Young's modulus and density in crystals of space group I4mm from calculations

I calculated the Young's modulus and density of 15 crystals of space group I4mm with PET-MAD-S 1.6. The program used was UPET. The results are collected in the table.

| crystal | Young's modulus (GPa) | density (g/cm³) |
|---|---|---|
| W2MoSi5Ge | 390.94 | 9.185 |
| ScZr2HfCu4Si8 | 205.80 | 5.969 |
| ZrHf2TiCu4Si8 | 214.41 | 6.836 |
| Ba2SrSc2S6 | 60.98 | 3.571 |
| BaSr2Sc2S6 | 60.42 | 3.420 |
| In4BiP3 | 36.33 | 6.189 |
| LaAl3Pd | 94.50 | 5.320 |
| TiCu4W3 | 170.73 | 12.642 |
| Na4MgTe2BrCl | 38.85 | 3.411 |
| TaNbWC3 | 333.70 | 12.513 |
| KNa3Ga6 | 38.45 | 3.614 |
| ScInBiN3 | 176.03 | 8.283 |
| Mg5TeSe2S2 | 92.33 | 3.756 |
| SnP | 94.69 | 5.556 |
| BaCu2AsP | 76.66 | 6.156 |

Most crystals with a higher Young's modulus also show a higher density. This does not have to hold for every pair. The trend does not hold for Mg5TeSe2S2 and In4BiP3. Mg5TeSe2S2 has a Young's modulus of 92.33 GPa, while In4BiP3 has 36.33 GPa. However, Mg5TeSe2S2 has a density of 3.756 g/cm³, which is lower than the 6.189 g/cm³ of In4BiP3. The table spans values of the Young's modulus from 36.33 GPa to 390.94 GPa. The top value is found for W2MoSi5Ge. The bottom value is found for In4BiP3.